For 17 crystals that contain bromine, the minimum direct gaps were calculated with r2SCAN using VASP, and the results are collected in the following table. The crystal structures were relaxed beforehand with a different method, PBE+D3(BJ). Unlike the other columns, the mean atomic mass is not calculated but is fixed by the chemical formula.

| crystal | structure | mean atomic mass (u) | minimum direct gap (eV) |
|---|---|---|---|
| VInP2Br2 | Pm | 64.6 | 0.5 |
| CuSbBr2F2 | Pmn2_1 | 63.9 | 1.1 |
| AlCuBr2Cl2 | Cm | 53.5 | 2.0 |
| TiBr2Cl2 | Cmmm | 55.7 | 0.7 |
| ZrAsBr | P3m1 | 82.0 | 1.9 |
| BiBr3 | C2/m | 112.2 | 3.0 |
| Zn2PBr | R3m | 60.4 | 0.3 |
| SnPbBr6 | R3 | 100.7 | 2.0 |
| TiBr2F2 | Cmmm | 49.1 | 0.9 |
| AlAuBr2Cl2 | Cm | 75.8 | 1.8 |
| CdBr2 | P-3m1 | 90.7 | 3.4 |
| TiH2Br2 | Cmmm | 41.9 | 1.1 |
| NaBiAsBr | R3m | 96.7 | 1.3 |
| LiAgAu2Br8 | P-1 | 95.7 | 0.7 |
| SbBr3 | C2/m | 90.4 | 2.4 |
| Zr2BrN2Cl | R3m | 54.3 | 2.4 |
| InCuI3Br | Cm | 106.5 | 0.6 |

No clear connection between the mean atomic mass and the minimum direct gap can be seen among these crystals.